**Computed mean nearest-neighbour distance, density of states near the Fermi level and formation energy for crystals that contain iridium**

Calculations with SCAN+rVV10 in VASP 6.6.1 provided the mean nearest-neighbour distance, density of states near the Fermi level and formation energy of 6 crystals that contain iridium, which are listed in the table below. The mean atomic mass in the table is not a calculated result but follows directly from the chemical formula.

```json
[
  {"crystal": "Rh2Ir", "structure": "Immm", "mean nearest-neighbour distance (Å)": 2.641, "DOS within 0.2 eV of the Fermi level (states/eV per atom)": 1.0, "mean atomic mass (u)": 132.7, "formation energy (eV/atom)": -0.04},
  {"crystal": "NbAl5Ir2", "structure": "I4/mmm", "mean nearest-neighbour distance (Å)": 2.583, "DOS within 0.2 eV of the Fermi level (states/eV per atom)": 0.1, "mean atomic mass (u)": 76.5, "formation energy (eV/atom)": -0.81},
  {"crystal": "Al2Ir", "structure": "antifluorite", "mean nearest-neighbour distance (Å)": 2.516, "DOS within 0.2 eV of the Fermi level (states/eV per atom)": 0.4, "mean atomic mass (u)": 82.1, "formation energy (eV/atom)": -0.89},
  {"crystal": "Ti5Ir3", "structure": "P4/mmm", "mean nearest-neighbour distance (Å)": 2.663, "DOS within 0.2 eV of the Fermi level (states/eV per atom)": 0.6, "mean atomic mass (u)": 102.0, "formation energy (eV/atom)": -0.91},
  {"crystal": "IrO2", "structure": "rutile", "mean nearest-neighbour distance (Å)": 1.954, "DOS within 0.2 eV of the Fermi level (states/eV per atom)": 0.5, "mean atomic mass (u)": 74.7, "formation energy (eV/atom)": -0.96},
  {"crystal": "TiIrSi", "structure": "P-62m", "mean nearest-neighbour distance (Å)": 2.475, "DOS within 0.2 eV of the Fermi level (states/eV per atom)": 0.6, "mean atomic mass (u)": 89.4, "formation energy (eV/atom)": -1.11}
]
```

The largest mean nearest-neighbour distance in the table belongs to Ti5Ir3 (2.663 Å), the smallest to IrO2 (1.954 Å). A crystal with a higher mean atomic mass usually also has a larger mean nearest-neighbour distance, with some exceptions. The trend does not hold for TiIrSi and NbAl5Ir2. Although the mean atomic mass of TiIrSi is higher, at 89.4 u compared with 76.5 u, its mean nearest-neighbour distance is smaller: 2.475 Å against 2.583 Å.